The table holds calculated band gap and effective electron mass for 14 crystals that contain oxygen. The method was PBE+U, and the program was VASP. The atomic positions and cells had already been relaxed with PBE.

| crystal | band gap (eV) | electron mass (mₑ) |
|---|---|---|
| MgH4BrClO2 (Cm) | 4.403 | 0.396 |
| SrHfAl2O6 (Imm2) | 4.032 | 1.201 |
| MnH4BrClO2 (Cm) | 3.579 | 0.389 |
| BaSrZrTiO6 (Pmmm) | 2.643 | 0.614 |
| Ba3HfTi2O9 (P4mm) | 2.132 | 0.752 |
| Rb3KHg2O4 (Amm2) | 2.092 | 0.740 |
| Na3AgO2 (R-3c) | 1.811 | 0.675 |
| MgCoO2 (Pmn2_1) | 1.595 | 0.291 |
| ScInCu2O4 (P-31m) | 1.514 | 0.554 |
| SrAl2SnO6 (Imm2) | 1.276 | 0.289 |
| Ta3VO10 (Pmm2) | 1.177 | 1.038 |
| Ta3SbO10 (Pmm2) | 0.827 | 0.593 |
| GeSn3O8 (Pmmm) | 0.542 | 0.164 |
| ZrHf2VO8 (Pmm2) | 0.417 | 0.828 |

Of all the crystals, SrHfAl2O6 has the largest effective electron mass. It is 1.201 mₑ. At the other end stands GeSn3O8, with 0.164 mₑ. There is no clear connection between the band gap and the effective electron mass in these data. 3 crystals in the table contain hafnium. Their mean effective electron mass is 0.927 mₑ. The other crystals have a mean effective electron mass of 0.522 mₑ. The calculations say nothing about whether each crystal can actually be made. Some of them exist only on paper.